Gallium-doped crystals: distance to the site's neighbours and change in volume per atom

Calculated distance to the site's neighbours and change in volume per atom for 10 gallium-doped crystals are given in the table. The calculations used PET-OMat-S as implemented in UPET 0.3.1.

```
crystal	crystal structure	defect	mean distance to neighbours (Å)	change in volume (%)
Na2GeO3	Cmc2_1	Ga-doped, cell of 36 atoms	1.8734	0.81
Si5GeN8	Cc	Ga-doped, cell of 28 atoms	1.8896	2.14
Mg2Zn3O5	Cm	Ga-doped, cell of 30 atoms	1.9126	0.73
RbCdF3	cubic perovskite	Ga-doped, cell of 35 atoms	1.9614	-2.39
TiVO4	Cmmm	Ga-doped, cell of 24 atoms	2.0055	-0.73
ZnCd2SeS2	Imm2	Ga-doped, cell of 30 atoms	2.4096	0.56
Co3NiSi8	Pmmm	Ga-doped, cell of 24 atoms	2.4109	1.53
Cd3HgSe2S2	P3m1	Ga-doped, cell of 32 atoms	2.4982	-0.89
FeNi3	Cu3Au type	Ga-doped, cell of 32 atoms	2.5339	0.88
PdPt2	I4/mmm	Ga-doped, cell of 27 atoms	2.7656	-0.29
```

At the upper end of the change in volume per atom values is Ga-doped Si5GeN8 with 2.14 %. At the lower end is Ga-doped RbCdF3 with -2.39 %. In this set of crystals, the distance to the site's neighbours and the change in volume per atom do not appear to be related in any clear way. For the 3 crystals that contain cadmium, the change in volume per atom averages -0.91 %. The remaining crystals average 0.72 %.